# Calculated mean nearest-neighbour distance and lattice parameter c for crystals of space group P-4m2 that contain palladium

Calculated mean nearest-neighbour distance and lattice parameter c for 11 crystals of space group P-4m2 that contain palladium (PBEsol, GPAW). Whether every crystal here can be made is not something these calculations show. Some are purely on paper.

| crystal | mean nearest-neighbour distance (Å) | c (Å) |
|---|---|---|
| NiPd2PtSi2 | 2.408 | 5.5046 |
| Pd2NCl | 2.117 | 6.4888 |
| Mn2AgPdAs2 | 2.560 | 6.4958 |
| NiPd2MoGe2 | 2.478 | 6.7521 |
| AlFeCo3Pd3 | 2.575 | 7.2268 |
| Fe2Co3Pd3 | 2.553 | 7.2868 |
| AlFeNi3Pd3 | 2.576 | 7.3883 |
| MnCoNi3Pd3 | 2.538 | 7.4113 |
| MnFe3CoPd3 | 2.570 | 7.5795 |
| AlFeCu3Pd3 | 2.608 | 7.6019 |
| MnCoPd3Pt3 | 2.705 | 7.7273 |

The largest lattice parameter c in the table is that of MnCoPd3Pt3 (7.7273 Å), the smallest that of NiPd2PtSi2 (5.5046 Å). On the whole, crystals with a larger lattice parameter c also have a larger mean nearest-neighbour distance, though not without exception. Against the trend, MnCoNi3Pd3 has a mean nearest-neighbour distance of 2.538 Å, smaller than the 2.575 Å of AlFeCo3Pd3, even though its lattice parameter c of 7.4113 Å is larger than the 7.2268 Å of AlFeCo3Pd3. Matching lattice parameter c does not mean matching mean nearest-neighbour distance here. Pd2NCl (6.4888 Å) has a mean nearest-neighbour distance of 2.117 Å, Mn2AgPdAs2 (6.4958 Å) one of 2.560 Å.